Calculated data: bulk modulus and density of 6 crystals of four elements. Method: PBEsol. Program: GPAW 26.7.0.

| crystal | structure | bulk modulus (GPa) | density (g/cm³) |
|---|---|---|---|
| CsRbSnI6 | F-43m | 11.9 | 4.8 |
| K4ZnAsP | R3m | 17.8 | 2.3 |
| Sn2PbSe2S | P-3m1 | 57.3 | 6.8 |
| LiBeCuIr | F-43m | 156.6 | 10.6 |
| Ba2ZrHfO6 | P4/mmm | 167.6 | 7.3 |
| TaWSi2Ge2 | P4/mmm | 196.0 | 10.7 |

The highest density is that of TaWSi2Ge2, at 10.7 g/cm³. The lowest density is that of K4ZnAsP, at 2.3 g/cm³. Bulk modulus and density tend to rise together. Where the bulk modulus is higher, the density is mostly higher. Compare K4ZnAsP with CsRbSnI6. K4ZnAsP has the higher bulk modulus (17.8 GPa against 11.9 GPa), but its density is lower (2.3 g/cm³ against 4.8 g/cm³).